Results for films with (0001) faces that contain tin: net spin moment per atom and work function

This page gives calculated net spin moment per atom and work function for 13 films with (0001) faces that contain tin. The calculations were done in VASP at the PBEsol level.

```json
[
  {"crystal": "GaFe6Sn(0001)", "crystal structure": "–", "film": "8 Å, Ga at the surface", "net moment per atom (μB)": 1.70, "work function (eV)": 4.773},
  {"crystal": "Mn3Fe3Sn2(0001)", "crystal structure": "–", "film": "8 Å, Fe at the surface", "net moment per atom (μB)": 1.36, "work function (eV)": 4.724},
  {"crystal": "Fe6SiSn(0001)", "crystal structure": "–", "film": "8 Å, Si at the surface", "net moment per atom (μB)": 1.67, "work function (eV)": 4.677},
  {"crystal": "Mn3Ni3Sn2(0001)", "crystal structure": "–", "film": "8 Å, Ni at the surface", "net moment per atom (μB)": 1.18, "work function (eV)": 4.676},
  {"crystal": "Fe3Sn(0001)", "crystal structure": "–", "film": "8 Å, Sn at the surface", "net moment per atom (μB)": 1.68, "work function (eV)": 4.635},
  {"crystal": "Mn3Sn(0001)", "crystal structure": "P6_3/mmc", "film": "8.5 Å", "net moment per atom (μB)": 1.62, "work function (eV)": 4.513},
  {"crystal": "CrW2Sn6(0001)", "crystal structure": "–", "film": "7 Å, W at the surface", "net moment per atom (μB)": 0.48, "work function (eV)": 4.393},
  {"crystal": "Ti3Mn3Sn2(0001)", "crystal structure": "–", "film": "8 Å, Ti at the surface", "net moment per atom (μB)": 0.46, "work function (eV)": 4.365},
  {"crystal": "CrMo2Sn6(0001)", "crystal structure": "–", "film": "7 Å, Mo at the surface", "net moment per atom (μB)": 0.48, "work function (eV)": 4.360},
  {"crystal": "CrWSn4(0001)", "crystal structure": "–", "film": "10 Å, W at the surface", "net moment per atom (μB)": 0.49, "work function (eV)": 4.344},
  {"crystal": "CrMoSn4(0001)", "crystal structure": "–", "film": "10 Å, Mo at the surface", "net moment per atom (μB)": 0.48, "work function (eV)": 4.319},
  {"crystal": "Ti6SnPb(0001)", "crystal structure": "–", "film": "10 Å, Sn at the surface", "net moment per atom (μB)": 0.23, "work function (eV)": 4.306},
  {"crystal": "CrSn2(0001)", "crystal structure": "P6_222", "film": "5.0 Å", "net moment per atom (μB)": 1.29, "work function (eV)": 4.159}
]
```

On the whole, the work function and the net spin moment per atom go up together: a larger work function tends to come with a larger net spin moment per atom. Ti3Mn3Sn2(0001) and CrSn2(0001) do not follow this. The work function of Ti3Mn3Sn2(0001) is larger (4.365 eV versus 4.159 eV), but its net spin moment per atom of 0.46 μB is smaller than the 1.29 μB of CrSn2(0001). The largest work function in the table belongs to GaFe6Sn(0001) (4.773 eV), the smallest work function to CrSn2(0001) (4.159 eV).